Calculated data: work function and density of states near the Fermi level of 18 single layers. Method: r2SCAN. Program: GPAW. Geometries were not relaxed here. They were taken from a relaxation with PBEsol.

```
crystal   work function (eV)  DOS within 0.2 eV of the Fermi level (states/eV per atom)
HfSnSe4                 6.00                                                      0.138
HfTeSe                  4.76                                                      0.147
WAsBr                   4.49                                                      0.192
TiMo2Se6                5.33                                                      0.243
ZrSnTe4                 5.35                                                      0.254
CrAsSe4                 5.77                                                      0.274
NbSnTe4                 5.02                                                      0.277
ZrTe2                   4.92                                                      0.286
Ta2AgS4                 5.77                                                      0.315
GaSbTe3                 4.99                                                      0.316
TaWS4                   5.97                                                      0.371
NbSnSe4                 5.45                                                      0.409
ZrRe2O8                 5.28                                                      0.417
CuO                     4.85                                                      0.419
TiMoS4                  6.27                                                      0.486
TiBrO                   4.85                                                      0.499
TiMoSe4                 5.14                                                      0.523
TiMoTe4                 4.90                                                      0.587
```

The density of states near the Fermi level does not follow the work function in any clear way in these data. The mean density of states near the Fermi level is 0.468 states/eV per atom over the 5 crystals that contain titanium. Over the others it is 0.293 states/eV per atom. HfSnSe4 and TaWS4 have nearly the same work function, 6.00 eV and 5.97 eV. Their density of states near the Fermi level differs clearly: 0.138 states/eV per atom for HfSnSe4, 0.371 states/eV per atom for TaWS4.